# Crystals of space group P6_3mc: elastic constant C11, Young's modulus and elastic constant C12

For 16 crystals of space group P6_3mc the table gives elastic constant C11, Young's modulus and elastic constant C12. The numbers were calculated with PET-MAD-S 1.6, run in UPET. The mean atomic mass is not a calculated result. It follows directly from the formula.

```
crystal    C11 (GPa)  Young's modulus (GPa)  C12 (GPa)  mean atomic mass (u)
SiPbC2           270                  219.3      83.45                  64.8
WSiC2            394                  286.8     151.54                  59.0
SiSnC2           341                  294.7     105.29                  42.7
Ti2MoSiC2        307                  279.4     107.02                  40.6
VSbC2            254                  152.2     105.10                  49.2
K6HgTe4           30                   17.8      14.48                  86.0
K6MgTe4           28                   18.0      12.81                  69.9
LaTeF             94                   53.4      38.11                  95.2
ZnTlGe            83                   26.9      38.46                 114.1
HgZnTe2           65                   47.5      32.10                 130.3
MgZnSe2           85                   58.6      39.53                  61.9
RbSnAs            46                   38.7      17.66                  93.0
MgAuAs           111                   42.5     102.59                  98.7
BeAgSb            92                   48.3      67.88                  79.5
CaGa2GeTe         92                   71.3      26.25                  76.0
ZnHgS2            86                   54.9      48.85                  82.5
```

Looking at elastic constant C12, the range runs from 12.81 GPa for K6MgTe4 up to 151.54 GPa for WSiC2. A higher elastic constant C11 usually comes with a higher elastic constant C12 here, with some exceptions. Take LaTeF and ZnHgS2: the elastic constant C11 is higher for LaTeF (94 GPa against 86 GPa), but the elastic constant C12 is lower (38.11 GPa against 48.85 GPa). Averaged over the 5 crystals that contain carbon, the elastic constant C12 is 110.48 GPa, against 39.88 GPa for the rest.